**Summary of ionisation energy, surface energy, mean nearest-neighbour distance and electron affinity for films with (100) faces that contain antimony**

Listed below are 12 films with (100) faces that contain antimony together with their ionisation energy, surface energy, mean nearest-neighbour distance and electron affinity. These values were obtained from PBEsol calculations in the unnamed code.

| crystal | crystal structure | film | ionisation energy (eV) | surface energy (J/m²) | mean nearest-neighbour distance (Å) | electron affinity (eV) |
|---|---|---|---|---|---|---|
| PaSb2(100) | P4/nmm | 8.6 Å | 4.351 | 1.13 | 3.0129 | 4.26 |
| GaInSb2(100) | Pmn2_1 | 6.7 Å | 4.731 | 0.50 | 2.6913 | 4.47 |
| Al3Ga2Sb5(100) | C2 | 9.7 Å | 4.624 | 0.81 | 2.6816 | 4.11 |
| AlGaInSb3(100) | Imm2 | 8.9 Å | 4.629 | 0.52 | 2.6807 | 4.02 |
| In3SbAsP(100) | Imm2 | 6.5 Å | 4.684 | 0.56 | 2.6274 | 4.60 |
| In5Sb2P3(100) | Imm2 | 6.5 Å | 4.988 | 0.58 | 2.5932 | 4.56 |
| KAgSb2S4(100) | C2 | 10.2 Å | 5.038 | 0.15 | 2.5227 | 3.67 |
| Ga5Sb3As2(100) | Imm2 | 8.4 Å | 4.689 | 0.58 | 2.5180 | 3.99 |
| AgSbS(100) | Pnma | 12.3 Å | 4.654 | 0.28 | 2.4448 | 4.44 |
| CuSbS2(100) | Pnma | 15.0 Å | 5.097 | 0.48 | 2.3253 | 4.88 |
| CoSbS(100) | Pmn2_1 | 3.6 Å | 4.820 | 0.90 | 2.2361 | 4.59 |
| VSbO4(100) | I-4m2 | 3.9 Å | 6.810 | −0.25 | 1.7993 | 4.34 |

The largest mean nearest-neighbour distance in the table belongs to PaSb2(100) (3.0129 Å). The smallest belongs to VSbO4(100) (1.7993 Å). In general, crystals with a larger mean nearest-neighbour distance have a lower ionisation energy, although the relation is not strict. The tendency is not followed by GaInSb2(100) and AgSbS(100). Here GaInSb2(100) has the larger mean nearest-neighbour distance, 2.6913 Å compared with 2.4448 Å, while its ionisation energy of 4.731 eV is higher than the value of 4.654 eV for AgSbS(100).